For 8 point defects in crystals that contain cobalt, the table gives the defect formation energy, maximum shift of a host atom and outward shift of the neighbours, all calculated in SevenNet at the SevenNet-l3i5 level.

```json
[
  {"crystal": "CoSb3", "crystal structure": "Im-3", "defect": "Sb-on-Co antisite, cell of 32 atoms", "defect formation energy (eV)": 2.145, "max. shift of a host atom (Å)": 0.4, "mean outward shift of neighbours (Å)": 0.3},
  {"crystal": "CoS2", "crystal structure": "Pa-3", "defect": "Co vacancy, cell of 23 atoms", "defect formation energy (eV)": 1.202, "max. shift of a host atom (Å)": 0.1, "mean outward shift of neighbours (Å)": 0.1},
  {"crystal": "ScZrCo4", "crystal structure": "F-43m", "defect": "Sc-on-Co antisite, cell of 24 atoms", "defect formation energy (eV)": 1.339, "max. shift of a host atom (Å)": 0.1, "mean outward shift of neighbours (Å)": 0.1},
  {"crystal": "TiCoSb", "crystal structure": "R3m", "defect": "Co-on-Ti antisite, −2% biaxial strain in the (111) plane, cell of 24 atoms", "defect formation energy (eV)": 2.344, "max. shift of a host atom (Å)": 0.1, "mean outward shift of neighbours (Å)": 0.0},
  {"crystal": "TiNbCo4", "crystal structure": "F-43m", "defect": "Nb vacancy, cell of 23 atoms", "defect formation energy (eV)": 2.216, "max. shift of a host atom (Å)": 0.2, "mean outward shift of neighbours (Å)": 0.0},
  {"crystal": "Al6CoPt3", "crystal structure": "P3m1", "defect": "Co-on-Al antisite (site 4 of 6), cell of 30 atoms", "defect formation energy (eV)": 1.874, "max. shift of a host atom (Å)": 0.2, "mean outward shift of neighbours (Å)": 0.0},
  {"crystal": "ZrCo2", "crystal structure": "cubic Laves", "defect": "Co-on-Zr antisite, cell of 24 atoms", "defect formation energy (eV)": 1.603, "max. shift of a host atom (Å)": 0.3, "mean outward shift of neighbours (Å)": -0.1},
  {"crystal": "Al2CoAg", "crystal structure": "P4/mmm", "defect": "Ag vacancy, cell of 31 atoms", "defect formation energy (eV)": 0.101, "max. shift of a host atom (Å)": 0.2, "mean outward shift of neighbours (Å)": -0.1}
]
```

The highest defect formation energy in the table belongs to the Co-on-Ti antisite in TiCoSb, at 2.344 eV, and the lowest defect formation energy belongs to the Ag vacancy in Al2CoAg, at 0.101 eV. The defect formation energy doesn't follow the outward shift of the neighbours in any obvious pattern across this table.

These are neutral defects, with energies given for exchange of atoms with the pure elements.